Films with (11-20) faces: band gap, ionisation energy and electron affinity

PBEsol calculations in GPAW give the band gap, ionisation energy and electron affinity of the 10 films with (11-20) faces listed here. All structures had first been relaxed, using PBE.

| crystal | crystal structure | film | band gap (eV) | ionisation energy (eV) | electron affinity (eV) |
|---|---|---|---|---|---|
| AlGaAsN(11-20) | P3m1 | 7.2 Å | 0.47 | 5.07 | 4.61 |
| ScAlAs2(11-20) | R-3m | 3.8 Å | 0.86 | 4.82 | 3.96 |
| MgCdSe2(11-20) | P3m1 | 4.3 Å | 2.55 | 6.22 | 3.67 |
| ZnS(11-20) | wurtzite | 5.8 Å | 2.67 | 6.28 | 3.61 |
| AlBPN(11-20) | P3m1 | 11.1 Å | 1.48 | 4.96 | 3.48 |
| AlN(11-20) | wurtzite | 4.7 Å | 2.02 | 5.43 | 3.41 |
| SrCaCu2Sb2(11-20) | P-3m1 | 4.5 Å | 1.08 | 4.01 | 2.93 |
| SiC(11-20) | wurtzite | 6.2 Å, H-capped | 3.28 | 5.27 | 1.99 |
| MgBeO2(11-20) | P3m1 | 7.6 Å | 3.40 | 5.38 | 1.98 |
| NaYF4(11-20) | R-3m | 3.9 Å | 6.66 | 8.36 | 1.70 |

At 4.61 eV, the electron affinity of AlGaAsN(11-20) is the largest in the table. At 1.70 eV, that of NaYF4(11-20) is the smallest. Electron affinity and band gap tend to move in opposite directions, a larger electron affinity mostly paired with a smaller band gap. Exceptions exist. For MgCdSe2(11-20), the electron affinity is 3.67 eV and the band gap 2.55 eV, for SrCaCu2Sb2(11-20) they are 2.93 eV and 1.08 eV, so the electron affinity of MgCdSe2(11-20) is larger while its band gap is larger. ZnS(11-20) is a further exception: its electron affinity is larger than that of AlN(11-20) (3.61 eV against 3.41 eV), yet its band gap is larger (2.67 eV against 2.02 eV). The mean electron affinity is 3.87 eV among the 4 crystals that contain aluminium and 2.65 eV among the rest.